### Lattice parameters a in crystals of the Cu3Au type

The following table contains the lattice parameters a of 11 crystals of the Cu3Au type. None of the values are measured. They were obtained from calculations with PBEsol+D4 in GPAW 26.7.0. The column for mean atomic mass comes from the chemical formula alone and not from the calculations.

```
crystal	a (Å)	mean atomic mass (u)
Ni3Si	3.4575	51.04
TiCo3	3.5339	56.17
Fe3Ge	3.5796	60.04
Ti3Sn	4.0919	65.58
Co3W	3.5363	90.16
CoPd3	3.7846	94.55
PtMo3	3.9053	120.73
MnPt3	3.8543	160.04
NiPt3	3.8108	160.98
AgPt3	3.9175	173.28
Au3Pd	4.0231	174.33
```

Crystals with a higher mean atomic mass tend to have a larger lattice parameter a as well, although the relation is not strict. A case that does not fit is that of NiPt3 and Ti3Sn. The mean atomic mass is 160.98 u for NiPt3 and 65.58 u for Ti3Sn, and the lattice parameter a is 3.8108 Å and 4.0919 Å, so the crystal with the higher mean atomic mass here has the smaller lattice parameter a. In this set, Ti3Sn stands at the top in lattice parameter a, with 4.0919 Å, and Ni3Si at the bottom, with 3.4575 Å. The mean lattice parameter a is 3.6183 Å among the 3 crystals that contain cobalt and 3.8300 Å among those that do not.